## Crystals of two elements: minimum direct gaps

The minimum direct gaps given here for 15 crystals of two elements are computed values. They come from PBE calculations carried out with FLEUR. All calculations start from structures that LDA had already relaxed. The mean atomic mass in the table comes from the formula alone. No calculation was needed for it.

| crystal | minimum direct gap (eV) | mean atomic mass (u) |
|---|---|---|
| AgCl (rock salt) | 3.37 | 72 |
| MgO2 (Pa-3) | 4.33 | 19 |
| HfO2 (rutile) | 4.12 | 70 |
| SnS2 (Fd-3m) | 1.25 | 61 |
| Li2O (Pn-3m) | 3.42 | 10 |
| HfO2 (P4_2/nmc) | 4.82 | 70 |
| RuSi (P2_13) | 0.34 | 65 |
| HfO2 (I4_1/amd) | 4.78 | 70 |
| Si3Ge (R-3m) | 0.40 | 39 |
| HfO2 (Pca2_1) | 4.74 | 70 |
| InP (zinc blende) | 0.82 | 73 |
| Si5Ge3 (Amm2) | 0.56 | 45 |
| SnO2 (I4_1/amd) | 2.21 | 50 |
| SiSn (R-3m) | 0.55 | 73 |
| K3Bi (P6_3/mmc) | 0.24 | 82 |

The minimum direct gap of HfO2 (P4_2/nmc) is the largest in this set, at 4.82 eV. At the other end, K3Bi has a minimum direct gap of 0.24 eV. Within this set, the mean atomic mass does not follow the minimum direct gap in any evident way.